Listed below are the elastic constant C44, Poisson's ratio and minimum optical phonon frequency of 18 crystals that contain molybdenum, each of them calculated at the PET-MAD-S 1.6 level with UPET.

```
crystal            C44 (GPa)  Poisson's ratio  min. optical phonon at Γ (cm⁻¹)
Ti2MoN3 (P-3m1)        189.8           0.2860                              140
WMoSiC (P3m1)          183.3           0.2700                              161
Zr3Mo3C2N4 (P3m1)      164.4           0.2583                               78
TaWMoC2 (R3m)          152.0           0.2951                               87
Hf2MoCN2 (P3m1)        139.1           0.2798                               81
RuMoN2 (R-3m)          131.4           0.3400                             -245
TaMoSiC (R3m)          107.1           0.3119                              156
TiWMoC2 (R3m)          100.9           0.3115                               92
HfMoC2 (P4/mmm)        100.8           0.2860                              111
AlRu2Mo (Heusler)       92.1           0.3265                              134
TiRu2Mo (P4/mmm)        81.4           0.3336                              114
Li6MoO6 (R-3)           69.2           0.2694                              161
NbMo3 (P4/mmm)          67.5           0.2937                              135
NbMo2 (I4/mmm)          64.9           0.2983                              161
ReMoO6 (P4mm)           60.4           0.2784                              -29
Ti3W2MoSi3 (I4mm)       59.2           0.3106                               66
Nb7Mo (Pm-3)            40.5           0.3416                              110
PdMoGe (P4/nmm)          5.0           0.4286                               79
```

RuMoN2 and TiRu2Mo share almost the same Poisson's ratio (0.3400 as against 0.3336), and yet the minimum optical phonon frequency of RuMoN2, -245 cm⁻¹, stands clearly apart from the 114 cm⁻¹ of TiRu2Mo. For the crystals considered here, knowing the Poisson's ratio says little about the minimum optical phonon frequency, as no consistent relation between them can be seen. Averaging the minimum optical phonon frequency separately gives 1 cm⁻¹ for the 3 crystals that contain ruthenium and 106 cm⁻¹ for the rest of the table.

Negative values in the phonon table should be read as imaginary frequencies. Wherever they occur, the structure cannot be regarded as stable in this form.